**Crystals that contain sulfur: calculated density and maximum atomic spin moment**

Listed below are 10 crystals that contain sulfur together with their density and maximum atomic spin moment, as calculated with PBE in VASP 6.6.1.

```
crystal         structure  density (g/cm³)  max. spin moment of an atom (μB)
CrS2                I-42d            2.609                               2.1
NdHS               P4/nmm            5.928                               2.9
CeTiSO2            P4/mmm            5.557                               1.0
MnCu2SnSe2S2         Fmm2            4.851                               4.1
LiCr4AlS8           F-43m            3.272                               2.9
TiS           zinc blende            3.257                               0.6
Na5NiSO2           P4/mmm            2.299                               0.8
TaFePb2S6           Fm-3m            6.413                               3.2
HoS             rock salt            7.542                               3.4
MgCuS2              P-6m2            3.079                               0.2
```

The maximum atomic spin moment is largest for MnCu2SnSe2S2 (4.1 μB) and smallest for MgCuS2 (0.2 μB). The density and the maximum atomic spin moment broadly go together: where the density is higher, the maximum atomic spin moment is usually larger as well. The tendency breaks down for NdHS and MnCu2SnSe2S2: NdHS has the higher density of the two (5.928 g/cm³ against 4.851 g/cm³), yet its maximum atomic spin moment (2.9 μB) is smaller than that of MnCu2SnSe2S2 (4.1 μB). A further exception involves CeTiSO2 and LiCr4AlS8: CeTiSO2 has the higher density (5.557 g/cm³ against 3.272 g/cm³), yet its maximum atomic spin moment is smaller than that of LiCr4AlS8 (1.0 μB against 2.9 μB). Although LiCr4AlS8 and TiS share nearly the same density (3.272 g/cm³ versus 3.257 g/cm³), they differ clearly in maximum atomic spin moment, at 2.9 μB and 0.6 μB.